# Crystals with the fluorite structure: mean nearest-neighbour distance and Fermi velocity

The 10 crystals with the fluorite structure in the table are listed with their mean nearest-neighbour distance and Fermi velocity. These were obtained from calculations with r2SCAN in GPAW. Mean atomic masses are obtained from the formulas, independently of any calculation.

| crystal | mean nearest-neighbour distance (Å) | mean atomic mass (u) | mean Fermi velocity (×10⁵ m/s) |
|---|---|---|---|
| LuI2 | 3.222 | 142.92 | 4.2 |
| VH2 | 1.820 | 17.65 | 3.5 |
| CuRu2 | 2.432 | 88.56 | 3.6 |
| ScH2 | 2.063 | 15.66 | 5.9 |
| MnSi2 | 2.399 | 37.04 | 6.0 |
| TiH2 | 1.907 | 16.63 | 2.0 |
| PtO2 | 2.168 | 75.69 | 5.0 |
| NiRu2 | 2.408 | 86.94 | 3.7 |
| HfCl2 | 2.694 | 83.13 | 1.8 |
| NiPt2 | 2.482 | 149.62 | 3.4 |

The mean nearest-neighbour distance ranges from 1.820 Å for VH2 to 3.222 Å for LuI2. Crystals with a larger mean nearest-neighbour distance mostly have a higher mean atomic mass as well. ScH2 and VH2 run against this tendency. ScH2 has the larger mean nearest-neighbour distance, 2.063 Å against 1.820 Å, but its mean atomic mass, 15.66 u, is lower than the 17.65 u of VH2. Likewise, HfCl2 has a larger mean nearest-neighbour distance than CuRu2 (2.694 Å vs. 2.432 Å) and nevertheless a lower mean atomic mass (83.13 u vs. 88.56 u).